The table lists the calculated mean nearest-neighbour distance and work function of 14 films that contain zinc. All values were obtained with PBEsol in Quantum ESPRESSO.

\begin{tabular}{lrrrr}
\hline
crystal & crystal structure & film & mean nearest-neighbour distance (Å) & work function (eV) \\
\hline
LaZnNi(10-10) & P-62m & 6.2 Å & 2.637 & 2.76 \\
CaZnAg(001) & C2/m & 15.9 Å & 2.760 & 2.97 \\
La2ZnCd(110) & – & 11 Å, Zn at the surface & 3.196 & 3.14 \\
Li2ZnCdAg4(110) & – & 9 Å, Zn at the surface & 2.728 & 3.74 \\
Zr2ZnAl2Ni(010) & C2/m & 3.8 Å & 2.574 & 4.13 \\
Zr4ZnPt(100) & C2/m & 21.7 Å & 2.826 & 4.14 \\
Mg2ZnCdO4(11-20) & R-3m & 4.6 Å & 2.067 & 4.44 \\
TiZn2Pd(110) & P4/mmm & 4.2 Å & 2.606 & 4.48 \\
ZnCrFeCo(110) & F-43m & 6.1 Å & 2.377 & 4.62 \\
ZnNiSb(110) & half-Heusler & 6.2 Å & 2.490 & 4.64 \\
ZnNi(110) & P4/mmm & 11.3 Å & 2.453 & 4.64 \\
ZnCo2Sn(110) & P4/mmm & 6.4 Å & 2.489 & 4.70 \\
Zn2PdPt(110) & Pmmm & 6.6 Å & 2.580 & 4.97 \\
Mg3Zn2O5(100) & C2/m & 8.6 Å & 1.978 & 5.12 \\
\hline
\end{tabular}

Mg3Zn2O5(100) shows the largest work function in the table, 5.12 eV. The smallest work function, 2.76 eV, belongs to LaZnNi(10-10). The mean nearest-neighbour distance and the work function tend to move in opposite directions: where the mean nearest-neighbour distance is larger, the work function is mostly smaller.

The tendency does not hold for Zn2PdPt(110) compared with Mg2ZnCdO4(11-20). Although the mean nearest-neighbour distance of Zn2PdPt(110) is larger, at 2.580 Å against 2.067 Å, its work function of 4.97 eV is larger than the 4.44 eV of Mg2ZnCdO4(11-20). A further exception concerns Zr4ZnPt(100) and LaZnNi(10-10): Zr4ZnPt(100) has the larger mean nearest-neighbour distance (2.826 Å against 2.637 Å), yet its work function is larger (4.14 eV against 2.76 eV).